### Table of mean nearest-neighbour distance and density of states near the Fermi level for crystals of three elements

For 9 crystals of three elements, the table gives mean nearest-neighbour distance and density of states near the Fermi level as calculated with PBEsol in CP2K. The mean atomic mass needs no calculation beyond the formula.

```json
[
  {"crystal": "WGeO4 (I-4m2)", "mean nearest-neighbour distance (Å)": 1.951, "mean atomic mass (u)": 53.41, "DOS within 0.2 eV of the Fermi level (states/eV per atom)": 0.10},
  {"crystal": "SrNbO3 (I4/mcm)", "mean nearest-neighbour distance (Å)": 2.162, "mean atomic mass (u)": 45.70, "DOS within 0.2 eV of the Fermi level (states/eV per atom)": 0.24},
  {"crystal": "LaPdSn (P-62m)", "mean nearest-neighbour distance (Å)": 2.964, "mean atomic mass (u)": 121.35, "DOS within 0.2 eV of the Fermi level (states/eV per atom)": 0.31},
  {"crystal": "SrPd2P2 (I4/mmm)", "mean nearest-neighbour distance (Å)": 2.536, "mean atomic mass (u)": 72.48, "DOS within 0.2 eV of the Fermi level (states/eV per atom)": 0.37},
  {"crystal": "In2Ni3Sb2 (C2/m)", "mean nearest-neighbour distance (Å)": 2.571, "mean atomic mass (u)": 92.75, "DOS within 0.2 eV of the Fermi level (states/eV per atom)": 0.45},
  {"crystal": "HfTaAl4 (F-43m)", "mean nearest-neighbour distance (Å)": 2.733, "mean atomic mass (u)": 77.89, "DOS within 0.2 eV of the Fermi level (states/eV per atom)": 0.46},
  {"crystal": "MgGeP2 (R-3m)", "mean nearest-neighbour distance (Å)": 2.588, "mean atomic mass (u)": 39.72, "DOS within 0.2 eV of the Fermi level (states/eV per atom)": 0.50},
  {"crystal": "Al4CoNi3 (Pmmm)", "mean nearest-neighbour distance (Å)": 2.467, "mean atomic mass (u)": 42.87, "DOS within 0.2 eV of the Fermi level (states/eV per atom)": 0.50},
  {"crystal": "Nb4ZnPt (C2/m)", "mean nearest-neighbour distance (Å)": 2.795, "mean atomic mass (u)": 105.35, "DOS within 0.2 eV of the Fermi level (states/eV per atom)": 0.84}
]
```

In most cases, the crystals with the higher mean atomic mass also have the larger mean nearest-neighbour distance. Compare WGeO4 with MgGeP2: mean atomic mass 53.41 u against 39.72 u, mean nearest-neighbour distance 1.951 Å against 2.588 Å. The mean atomic mass of WGeO4 is higher, and still its mean nearest-neighbour distance is smaller. At 2.964 Å, the mean nearest-neighbour distance of LaPdSn is the largest in the table. At 1.951 Å, that of WGeO4 is the smallest.